**Calculated electron affinity, ionisation energy and band gap of films with (110) faces**

For 10 films with (110) faces, the table gives the electron affinity, ionisation energy and band gap obtained from PBEsol calculations in VASP 6.6.1. Structures used here come from an earlier relaxation with PBE.

```
crystal         crystal structure                    film  electron affinity (eV)  ionisation energy (eV)  band gap (eV)
Li3Sb(110)                  Fm-3m                   4.6 Å                     2.9                     3.5           0.59
Sb4Te3Se3(110)               C2/m                   7.0 Å                     4.2                     5.0           0.80
CsH(110)                CsCl type                   5.4 Å                     0.7                     2.9           2.18
SiGe2Sn(110)                I-42d         6.3 Å, H-capped                     3.5                     4.7           1.17
LiI(110)                        –  11 Å, I at the surface                     2.2                     5.8           3.58
SnSiO4(110)              I4_1/amd                   7.0 Å                     6.2                     7.9           1.64
C(110)                    diamond         5.1 Å, H-capped                     1.1                     3.5           2.38
LiInTe2(110)                I-42d                  13.8 Å                     4.1                     5.6           1.56
CsAu(110)               CsCl type                   6.2 Å                     2.1                     3.9           1.77
In2SbAs(110)                    –  9 Å, As at the surface                     4.2                     4.8           0.56
```

Among these crystals, SnSiO4(110) has the largest electron affinity, at 6.2 eV, while CsH(110) has the smallest, at 0.7 eV. Taken over the whole table, a higher ionisation energy is mostly found together with a larger electron affinity. Compare In2SbAs(110) and LiI(110). Although the electron affinity of In2SbAs(110) is larger (4.2 eV against 2.2 eV), its ionisation energy (4.8 eV) is lower than the 5.8 eV of LiI(110).